The table below lists the substitution energy and change in volume per atom of 16 point defects in crystals that contain hafnium, calculated with SevenNet-l3i5 in SevenNet.

| crystal | crystal structure | defect | substitution energy (eV) | change in volume (%) |
|---|---|---|---|---|
| ZrHf2CN | R3m | P-doped, cell of 35 atoms | 1.75 | 2.46 |
| Hf2AgSb3 | P-4m2 | Y-doped, cell of 24 atoms | -0.91 | 1.92 |
| Hf2Mn | Fd-3m | Co-doped, cell of 24 atoms | -0.27 | -0.22 |
| Zr4HfC2N3 | Cm | B-doped, cell of 30 atoms | 0.78 | 0.81 |
| Hf3TaC4 | R-3m | Cl-doped, cell of 32 atoms | 0.71 | 1.90 |
| BaHfN2 | P4/nmm | In-doped, cell of 32 atoms | 4.84 | 0.78 |
| Hf3Nb2C5 | R-3m | N-doped, cell of 30 atoms | -1.46 | -0.24 |
| HfTiCN | R3m | P-doped, cell of 28 atoms | 0.69 | 3.11 |
| Hf2CN | P4/mmm | O-doped, cell of 32 atoms | -1.33 | 0.01 |
| Zr4Hf3N7 | C2/m | O-doped, cell of 28 atoms | -1.41 | -0.38 |
| HfTi3C2N2 | P4/mmm | Sn-doped, cell of 32 atoms | 5.27 | 2.12 |
| ZrHf2C3 | P-3m1 | Ta-doped, cell of 24 atoms | 0.17 | -1.48 |
| HfTi2N3 | P2/m | S-doped, cell of 24 atoms | 2.13 | 3.88 |
| HfSiO4 | I4_1/amd | P-doped, cell of 36 atoms | 7.91 | 3.60 |
| Hf2S | P6_3/mmc | P-doped, cell of 24 atoms | 0.87 | 0.50 |
| Sr2HfSnO6 | C2/m | Al-doped, cell of 40 atoms | -1.79 | -1.93 |

In most cases, a crystal with a larger change in volume per atom also has a higher substitution energy, though this should be read as a tendency rather than a strict rule. Looking closely, P-doped HfTiCN and In-doped BaHfN2 do not fit the pattern. The change in volume per atom is 3.11 % for P-doped HfTiCN and 0.78 % for In-doped BaHfN2, while the substitution energy is 0.69 eV for P-doped HfTiCN and 4.84 eV for In-doped BaHfN2, so the substitution energy of P-doped HfTiCN is lower. The crystals Y-doped Hf2AgSb3 and P-doped Hf2S also go against the tendency. With 1.92 % against 0.50 %, Y-doped Hf2AgSb3 has the larger change in volume per atom of the two, but its substitution energy (-0.91 eV) is lower than the 0.87 eV of P-doped Hf2S. Averaging over the 3 crystals that contain titanium, we obtain a change in volume per atom of 3.04 %, whereas the rest of the table gives 0.59 %.

The energies listed are those of neutral defects, where atoms are exchanged with the pure elements.